### Calculated maximum shift of a host atom and defect formation energy of sulfur interstitials in crystals that contain sulfur

Below are 7 sulfur interstitials in crystals that contain sulfur. For each, maximum shift of a host atom and defect formation energy were calculated with MACE-MPA-0, using MACE 0.3.16.

```
crystal    crystal structure                            defect  max. shift of a host atom (Å)  defect formation energy (eV)
ZnGa2S4                  I-4  S interstitial, cell of 36 atoms                          1.204                           1.9
Zr2HfSnS8               C2/m  S interstitial, cell of 25 atoms                          1.083                           0.6
Cd2SeS                  P3m1  S interstitial, cell of 37 atoms                          1.061                           1.3
Cd5Te4S                  R3m  S interstitial, cell of 31 atoms                          1.035                           0.6
SnPb2TeS2               P3m1  S interstitial, cell of 25 atoms                          0.877                           1.2
CrCuS2                   R3m  S interstitial, cell of 29 atoms                          0.628                           1.8
MgSnS2                  Pmmm  S interstitial, cell of 25 atoms                          0.614                           1.4
```

In this table, the maximum shift of a host atom does not follow the defect formation energy in any clear way.

Defect energies are given for neutral defects. Atoms are exchanged with the pure elements.